# Results for crystals with the rock-salt structure: density, lattice parameter a, maximum zone-centre phonon frequency without LO shift and density of states near the Fermi level

The table lists density, lattice parameter a, maximum zone-centre phonon frequency without LO shift and density of states near the Fermi level for 8 crystals with the rock-salt structure, all calculated with PBEsol+D3 in GPAW.

\begin{tabular}{lrrrr}
\hline
crystal & density (g/cm³) & a (Å) & max. phonon at Γ, no LO shift (cm⁻¹) & DOS within 0.2 eV of the Fermi level (states/eV per atom) \\
\hline
AlP & 3.05 & 5.0146 & 260 & 0.321 \\
SiC & 4.06 & 4.0327 & 430 & 0.138 \\
AlAs & 4.75 & 5.2241 & 206 & 0.384 \\
GaP & 5.09 & 5.0851 & 185 & 0.527 \\
InP & 6.10 & 5.4152 & 184 & 0.505 \\
GaAs & 6.51 & 5.2841 & 140 & 0.535 \\
InTe & 7.07 & 6.1068 & 93 & 0.432 \\
InAs & 7.16 & 5.6049 & 130 & 0.540 \\
\hline
\end{tabular}

On the whole, a higher maximum zone-centre phonon frequency without LO shift went with a smaller lattice parameter a in this table. Against this tendency, AlAs had a higher maximum zone-centre phonon frequency without LO shift than GaP (206 cm⁻¹ and 185 cm⁻¹) but a larger lattice parameter a (5.2241 Å and 5.0851 Å).